## Calculated outward shift of the neighbours, maximum atomic spin moment, maximum gap near the Fermi level and defect formation energy: nitrogen vacancies in crystals that contain nitrogen

The table below collects the outward shift of the neighbours, maximum atomic spin moment, maximum gap near the Fermi level and defect formation energy for 6 nitrogen vacancies in crystals that contain nitrogen, computed with r2SCAN in VASP.

```
crystal     crystal structure                                      defect  mean outward shift of neighbours (Å)  max. spin moment of an atom (μB)  max. gap near the Fermi level (eV)  defect formation energy (eV)
BaC2S2N2                 C2/c                 N vacancy, cell of 27 atoms                                 −0.73                             0.339                                2.30                           3.6
NaNO2                    Imm2                 N vacancy, cell of 31 atoms                                 −0.56                             0.439                                1.07                           1.4
ScAl3Ga4N8                 Pm   N vacancy (site 1 of 8), cell of 31 atoms                                 −0.11                             0.124                                1.01                           3.3
AlGaB4N6                   Cm   N vacancy (site 6 of 6), cell of 35 atoms                                  0.04                             0.188                                1.31                           5.4
Zr3Si3N8                   R3  N vacancy (next to 2 Si), cell of 27 atoms                                  0.10                             0.106                                0.64                           3.8
Ga2B3N5                    Cm   N vacancy (site 2 of 5), cell of 29 atoms                                  0.15                             0.173                                1.50                           3.0
```

- If we look down the outward shift of the neighbours column, the N vacancy in Ga2B3N5 has the largest outward shift of the neighbours, 0.15 Å, while the N vacancy in BaC2S2N2 has the smallest outward shift of the neighbours, −0.73 Å.
- On the whole, maximum atomic spin moment and outward shift of the neighbours pull in opposite directions, in the sense that crystals whose maximum atomic spin moment is larger mostly have a smaller outward shift of the neighbours.
- One exception is the N vacancy in NaNO2 against the N vacancy in BaC2S2N2: the N vacancy in NaNO2 has the larger maximum atomic spin moment (0.439 μB against 0.339 μB), yet its outward shift of the neighbours is larger, −0.56 Å against −0.73 Å.
- Averaging the outward shift of the neighbours over the 3 crystals that contain gallium gives 0.03 Å. Over the others it gives −0.40 Å.

Here we treat the defects as neutral, and the energies assume atoms are exchanged with the pure elements.